Computed density of states near the Fermi level and work function: films that contain boron

In this example we computed the density of states near the Fermi level and work function of 9 films that contain boron. Every calculation used PBEsol and was run in VASP.

```
crystal,crystal structure,film,DOS within 0.2 eV of the Fermi level (states/eV per atom),work function (eV)
NiB(001),–,"9 Å, B at the surface",0.3,5.305
FeNiB2(010),–,"9 Å, Fe at the surface",0.5,5.301
TaB2(11-20),P6/mmm,4.6 Å,0.3,5.211
Zr2TiB6(10-11),–,"13 Å, Ti at the surface",0.2,4.740
Zr3Co2PtB3C3(100),–,"10 Å, Pt at the surface",0.4,4.633
Ga2Fe3B10(010),–,"8 Å, Ga at the surface",0.3,4.628
Zr2TaB6(10-11),–,"13 Å, Ta at the surface",0.2,4.613
Ta2BP(11-20),–,"8 Å, B at the surface",0.6,4.479
Y2Sc3B5C5(11-20),–,"7 Å, Y at the surface",0.4,2.604
```

We also compared the work function with the density of states near the Fermi level, but in this table the two showed no clear relation. A close look at Zr3Co2PtB3C3(100) and Zr2TaB6(10-11) was useful. Their work function was almost equal, 4.633 eV and 4.613 eV, yet the density of states near the Fermi level was 0.4 states/eV per atom for Zr3Co2PtB3C3(100) and 0.2 states/eV per atom for Zr2TaB6(10-11).